This table lists the ionisation energy, energy above the bulk, layer spacing and electron affinity of 11 sheets that contain cadmium. We calculate all values with PBE+D3(BJ) in GPAW.

```json
[
  {"crystal": "CaCdCl4", "form": "2 layers", "ionisation energy (eV)": 8.014, "energy above the bulk (J/m²)": 0.196, "layer spacing (Å)": 5.8370, "electron affinity (eV)": 4.0},
  {"crystal": "CdGeI6", "form": "3 layers", "ionisation energy (eV)": 5.974, "energy above the bulk (J/m²)": 0.215, "layer spacing (Å)": 6.8390, "electron affinity (eV)": 5.9},
  {"crystal": "CdMoTeO6", "form": "2 layers", "ionisation energy (eV)": 8.029, "energy above the bulk (J/m²)": 0.526, "layer spacing (Å)": 9.1155, "electron affinity (eV)": 5.0},
  {"crystal": "CdBr2", "form": "2 layers", "ionisation energy (eV)": 7.185, "energy above the bulk (J/m²)": 0.208, "layer spacing (Å)": 6.3440, "electron affinity (eV)": 4.1},
  {"crystal": "CdGeI4", "form": "2 layers", "ionisation energy (eV)": 5.848, "energy above the bulk (J/m²)": 0.221, "layer spacing (Å)": 6.8813, "electron affinity (eV)": 4.0},
  {"crystal": "TiCdCl6", "form": "2 layers", "ionisation energy (eV)": 7.764, "energy above the bulk (J/m²)": 0.186, "layer spacing (Å)": 5.8564, "electron affinity (eV)": 5.8},
  {"crystal": "Cd2I3Cl", "form": "2 layers", "ionisation energy (eV)": 6.293, "energy above the bulk (J/m²)": 0.203, "layer spacing (Å)": 6.7956, "electron affinity (eV)": 4.2},
  {"crystal": "ZnCdP2S6", "form": "2 layers", "ionisation energy (eV)": 6.125, "energy above the bulk (J/m²)": 0.314, "layer spacing (Å)": 6.4699, "electron affinity (eV)": 4.1},
  {"crystal": "CdCl2", "form": "4 layers", "ionisation energy (eV)": 7.933, "energy above the bulk (J/m²)": 0.198, "layer spacing (Å)": 5.8737, "electron affinity (eV)": 4.3},
  {"crystal": "CaCdBr4", "form": "2 layers", "ionisation energy (eV)": 7.352, "energy above the bulk (J/m²)": 0.199, "layer spacing (Å)": 6.3410, "electron affinity (eV)": 4.1},
  {"crystal": "CdI2", "form": "3 layers", "ionisation energy (eV)": 6.243, "energy above the bulk (J/m²)": 0.226, "layer spacing (Å)": 6.8648, "electron affinity (eV)": 3.9}
]
```

As a rule, though not without exceptions, the layer spacing is larger where the energy above the bulk is higher. ZnCdP2S6 breaks the pattern relative to CdGeI6. Its energy above the bulk is higher (0.314 J/m² against 0.215 J/m²), while its layer spacing is smaller (6.4699 Å against 6.8390 Å).